### Overview of the calculated volume per atom and formation energy of crystals that contain indium

The volume per atom and formation energy reported here for 15 crystals that contain indium are calculated values. They were obtained with VASP, using PBE. The column for the mean atomic mass contains no calculated results, since this quantity is determined by the formula.

| crystal | structure | volume per atom (Å³) | formation energy (eV/atom) | mean atomic mass (u) |
|---|---|---|---|---|
| LaZn2InAs | P4/nmm | 22.40 | -0.45 | 91.9 |
| LuIn4Ni2 | Pnma | 19.78 | -0.26 | 107.4 |
| Ga3InN4 | Pm-3m | 10.75 | 0.18 | 47.5 |
| Sc3AlInN5 | Cm | 11.26 | -1.24 | 34.7 |
| InTlAsP | Pmm2 | 29.14 | -0.03 | 106.3 |
| In2B2AsP3 | Fmm2 | 18.72 | 0.10 | 52.4 |
| InNi2Sb | Pmn2_1 | 17.16 | -0.15 | 88.5 |
| YInAs2N4 | P-4m2 | 13.39 | 0.02 | 51.2 |
| Sc4InN5 | Immm | 11.84 | -1.44 | 36.5 |
| Ga3In2N5 | R3m | 13.47 | -0.16 | 50.9 |
| InNiO3 | P6_3/mmc | 11.45 | -1.13 | 44.3 |
| In4AsN3 | Pmm2 | 18.78 | 0.14 | 72.0 |
| AlGa3In3As7 | R3m | 26.21 | -0.29 | 78.9 |
| Al2GaIn5As2P6 | Cm | 24.94 | -0.30 | 64.6 |
| In2AgS4 | I4/mmm | 23.59 | 0.09 | 66.5 |

The volumes per atom and mean atomic masses in the table are broadly correlated: crystals with a larger volume per atom mostly show a higher mean atomic mass. Counter to this tendency, the mean atomic mass of AlGa3In3As7 (78.9 u) is lower than that of LuIn4Ni2 (107.4 u), even though the volume per atom of AlGa3In3As7 is larger (26.21 Å³ vs 19.78 Å³). A further exception is found for Al2GaIn5As2P6 and InNi2Sb: Al2GaIn5As2P6 has the larger volume per atom of the two (24.94 Å³ against 17.16 Å³), yet its mean atomic mass (64.6 u) is lower than that of InNi2Sb (88.5 u). The largest volume per atom in the table is found for InTlAsP, at 29.14 Å³, and the smallest for Ga3InN4, at 10.75 Å³.

Volumes calculated with PBE are generally slightly larger than measured ones, so that the densities are slightly underestimated.